Listed below are 6 crystals that contain oxygen together with their volume per atom and density, as calculated in Quantum ESPRESSO at the PBEsol level. The mean atomic mass is simply read off from the formula of each crystal, not obtained from the calculations.

| crystal | structure | volume per atom (Å³) | mean atomic mass (u) | density (g/cm³) |
|---|---|---|---|---|
| Bi2O3 | P-3m1 | 15.24 | 93.19 | 10.2 |
| KTaO3 | cubic perovskite | 12.69 | 53.61 | 7.0 |
| HfO2 | Pca2_1 | 10.96 | 70.16 | 10.6 |
| HfO2 | P4_2/nmc | 10.91 | 70.16 | 10.7 |
| LiTaO3 | R3c | 10.57 | 47.18 | 7.4 |
| FeO | rock salt | 9.59 | 35.92 | 6.2 |

For the density, the extremes are HfO2 (P4_2/nmc) (10.7 g/cm³) and FeO (6.2 g/cm³), the former being the highest and the latter the lowest. As a general trend, a crystal with a higher density tends to have a higher mean atomic mass too. The trend does not hold for HfO2 (P4_2/nmc) and Bi2O3. Although the density of HfO2 (P4_2/nmc) is higher (10.7 g/cm³ against 10.2 g/cm³), its mean atomic mass of 70.16 u is lower than the 93.19 u of Bi2O3. Although the atoms of Bi2O3 are heavier, it is less dense than HfO2 (P4_2/nmc). The reason is that they take up more room: the volume per atom is 15.24 Å³ for Bi2O3 against 10.91 Å³ for HfO2 (P4_2/nmc), and density is mean atomic mass divided by volume per atom.